## Calculated band gap and effective electron mass for crystals of space group R3m

We used the unnamed code with PBE to calculate the band gap and effective electron mass of 10 crystals of space group R3m. The table shows what came out.

| crystal | band gap (eV) | electron mass (mₑ) |
|---|---|---|
| BaCaTi2O6 | 2.51 | 1.32 |
| Si7GeC8 | 1.39 | 0.47 |
| NbAu3SeS3 | 0.43 | 0.23 |
| ZrHf2SiO8 | 2.48 | 1.32 |
| NbCu3SeS3 | 1.56 | 1.23 |
| Ga5As2P3 | 0.85 | 0.06 |
| K4ZnBiAs | 0.50 | 0.20 |
| Ti2GaNi2P | 0.50 | 0.99 |
| Al2In3N5 | 0.40 | 0.08 |
| MgZnSe2 | 1.55 | 0.13 |

When we compare the band gap with the effective electron mass, we see that a larger band gap usually comes with a larger effective electron mass. One case that goes against this is MgZnSe2 compared with Ti2GaNi2P. With a band gap of 1.55 eV against 0.50 eV, MgZnSe2 has the larger band gap, but its effective electron mass of 0.13 mₑ is smaller than the 0.99 mₑ of Ti2GaNi2P. Likewise, for Ga5As2P3 and NbAu3SeS3 the band gap is larger for Ga5As2P3 (0.85 eV against 0.43 eV), but the effective electron mass does not go along with it: 0.06 mₑ for Ga5As2P3 is smaller than 0.23 mₑ for NbAu3SeS3. If we only looked at the band gap, NbCu3SeS3 and MgZnSe2 would seem alike (1.56 eV and 1.55 eV), but the effective electron mass separates them clearly (1.23 mₑ against 0.13 mₑ).

In general, PBE gives band gaps that are smaller than what is measured. These results do not tell us if all the crystals can be made in practice. Some of them have only been described on paper.